Using LDA in SIESTA, we calculated the electron affinity, ionisation energy and band gap of 12 films with (11-20) faces that contain antimony, which the table below summarizes. All structures used here were relaxed beforehand with PBE.

| crystal | crystal structure | film | electron affinity (eV) | ionisation energy (eV) | band gap (eV) |
|---|---|---|---|---|---|
| Al2InSb2As(11-20) | P3m1 | 4.4 Å | 3.75 | 5.2 | 1.50 |
| Al3GaSb4(11-20) | R3m | 11.0 Å | 4.24 | 4.8 | 0.58 |
| Ga2InSbAs2(11-20) | P3m1 | 6.4 Å | 4.65 | 5.0 | 0.33 |
| AlGaInSb3(11-20) | P3m1 | 9.0 Å | 4.00 | 4.8 | 0.77 |
| InAlSb2(11-20) | R3m | 9.1 Å | 3.96 | 4.8 | 0.88 |
| Ga5SbAs2P2(11-20) | R3m | 6.1 Å | 4.88 | 5.2 | 0.34 |
| GaInSbAs(11-20) | R3m | 4.4 Å | 3.85 | 5.2 | 1.31 |
| AlGaSbP(11-20) | R3m | 6.2 Å | 4.95 | 5.1 | 0.16 |
| AuGe2SbTe5(11-20) | P3m1 | 4.2 Å | 4.25 | 4.5 | 0.26 |
| Al2InSb3(11-20) | P3m1 | 6.7 Å | 4.72 | 4.9 | 0.19 |
| GaIn2Sb2As(11-20) | P3m1 | 9.0 Å | 4.06 | 4.8 | 0.75 |
| Al2GaSb3(11-20) | P3m1 | 8.8 Å | 4.06 | 4.8 | 0.77 |

The band gap is largest for Al2InSb2As(11-20) (1.50 eV) and smallest for AlGaSbP(11-20) (0.16 eV). Where the band gap is larger, the electron affinity is usually smaller. Compared with AuGe2SbTe5(11-20), Ga5SbAs2P2(11-20) has a larger band gap (0.34 eV against 0.26 eV) but a larger electron affinity (4.88 eV against 4.25 eV), contrary to the trend. Crystals that contain indium, 7 in number, have a mean band gap of 0.82 eV, whereas the others have one of 0.42 eV.